# Table of mean nearest-neighbour distance and static permittivity for crystals that contain cadmium

For 10 crystals that contain cadmium, mean nearest-neighbour distance and static permittivity were calculated with r2SCAN in the unnamed plane-wave code and are given in the table. Mean atomic masses were taken from the formulas and were not a result of the calculations.

```
crystal       structure  mean atomic mass (u)  mean nearest-neighbour distance (Å)  static relative permittivity
CaMg2ZnCd2O6         Cm                  39.6                                 2.02                          7.90
CdSnO3              R-3                  55.8                                 2.09                         11.60
Be2CdHgS4          P3m1                  57.4                                 2.24                         10.79
Cd3Cl4F2         I4/mmm                  57.4                                 2.34                         10.22
MgCdSeS            P3m1                  61.9                                 2.51                          7.88
Zn3Cd2SeS4          R3m                  62.8                                 2.39                          9.08
ZnCd3S4           I-42m                  66.4                                 2.42                          9.07
Ga2CdSe4            I-4                  81.1                                 2.46                          9.84
MgZnCd2Te4           Pm                 103.1                                 2.74                          9.62
ZnCd2Te3         Cmc2_1                 112.2                                 2.71                         10.43
```

In static permittivity, the table spanned 7.88 (MgCdSeS) to 11.60 (CdSnO3). Across these crystals, the mean nearest-neighbour distance showed no clear dependence on the static permittivity.

Although CaMg2ZnCd2O6 and MgCdSeS were close in static permittivity (7.90, 7.88), their mean nearest-neighbour distance was not: 2.02 Å for CaMg2ZnCd2O6, 2.51 Å for MgCdSeS. Crystals that contain magnesium, 3 in all, averaged 8.47 in static permittivity, against 10.15 for the remaining ones.